I used MACE with MACE-MPA-0+D3(BJ) to calculate the mean nearest-neighbour distance, minimum optical phonon frequency and density of 9 crystals that contain gallium. The table collects the results.

| crystal | structure | mean nearest-neighbour distance (Å) | min. optical phonon at Γ (cm⁻¹) | density (g/cm³) |
|---|---|---|---|---|
| AlGa2BN4 | Pmm2 | 1.6847 | -256 | 4.1 |
| ScAlGa2O6 | Cm | 1.9057 | 54 | 4.9 |
| GaInO3 | Cm | 1.9657 | 31 | 6.3 |
| Li3AlGa2O6 | C2/m | 1.9836 | 156 | 4.6 |
| LuGaO3 | R-3c | 2.0036 | -127 | 9.0 |
| Ba2GaIn3O8 | P3 | 2.0915 | -136 | 5.2 |
| GaS | P6_3/mmc | 2.3389 | 25 | 3.8 |
| GaCuSe2 | I-42d | 2.4076 | 61 | 5.6 |
| GaInSbP | P3m1 | 2.4783 | 51 | 5.1 |

The density ranges from 3.8 g/cm³ for GaS to 9.0 g/cm³ for LuGaO3. There is no clear tendency linking the density with the mean nearest-neighbour distance among these crystals. I split the table into the 5 crystals that contain oxygen and the others. The mean density is 6.0 g/cm³ for the first group and 4.6 g/cm³ for the second.

I list imaginary phonon frequencies as negative numbers in this table. Wherever one appears, the structure is not stable in the form given.